Using PBEsol in the unnamed code, the mean nearest-neighbour distance and formation energy were calculated for 8 crystals that contain chromium, and the results are tabulated below. The mean atomic mass is fixed by the formula and does not depend on the calculations.

| crystal | structure | mean atomic mass (u) | mean nearest-neighbour distance (Å) | formation energy (eV/atom) |
|---|---|---|---|---|
| Cr2Te3 | R-3 | 97.4 | 2.68 | −0.134 |
| MnCrAs2 | Pnnm | 64.2 | 2.47 | −0.194 |
| CrWN2 | R-3m | 66.0 | 2.08 | −0.282 |
| VCrAs2 | Pmc2_1 | 63.2 | 2.39 | −0.381 |
| CrW2MoN4 | P3m1 | 71.5 | 2.11 | −0.514 |
| CrMo2N3 | Cmc2_1 | 47.7 | 2.07 | −0.595 |
| CrInO3 | Pnma | 43.0 | 2.01 | −1.761 |
| Cr3PO7 | R3m | 27.2 | 1.72 | −1.914 |

The mean nearest-neighbour distance of Cr2Te3 is the largest in the table, at 2.68 Å, and that of Cr3PO7 the smallest, at 1.72 Å. Where the formation energy is higher, the mean nearest-neighbour distance is mostly larger too. CrWN2 and VCrAs2 run against this: CrWN2 has the higher formation energy (−0.282 eV/atom against −0.381 eV/atom), yet its mean nearest-neighbour distance is smaller, 2.08 Å against 2.39 Å.